Maximum atomic spin moments of crystals that contain cobalt

Calculated values only: maximum atomic spin moments of 13 crystals that contain cobalt, obtained with the unnamed plane-wave code at the r2SCAN level. Relaxation of the structures was done separately, with PBE, before the runs listed here. Unlike the other columns, the mean atomic mass needs no calculation, only the formula.

| crystal | mean atomic mass (u) | max. spin moment of an atom (μB) |
|---|---|---|
| CoIr (R-3m) | 125.6 | 2.00 |
| Fe2CoPt (Immm) | 91.4 | 3.07 |
| ErGa5Co (P4/mmm) | 82.1 | 2.67 |
| Fe3Co2Pt (Cmmm) | 80.1 | 3.17 |
| CoNiCuRh (Pmm2) | 71.0 | 2.15 |
| Nb3Co8 (C2/m) | 68.2 | 1.47 |
| MnCoNi6 (P4/mmm) | 58.3 | 3.63 |
| Mn2FeCo3Ni6 (Pmm2) | 57.9 | 3.54 |
| Fe6Co5Ni (Pmmm) | 57.4 | 3.10 |
| Fe3Co2Ni (Cmmm) | 57.3 | 3.10 |
| BaLaCo2O6 (P4/mmm) | 49.0 | 2.00 |
| La2TiCoO6 (Fm-3m) | 48.1 | 2.57 |
| Co3NiO6 (R3) | 33.1 | 1.14 |

For these entries, mean atomic mass and maximum atomic spin moment appear unrelated.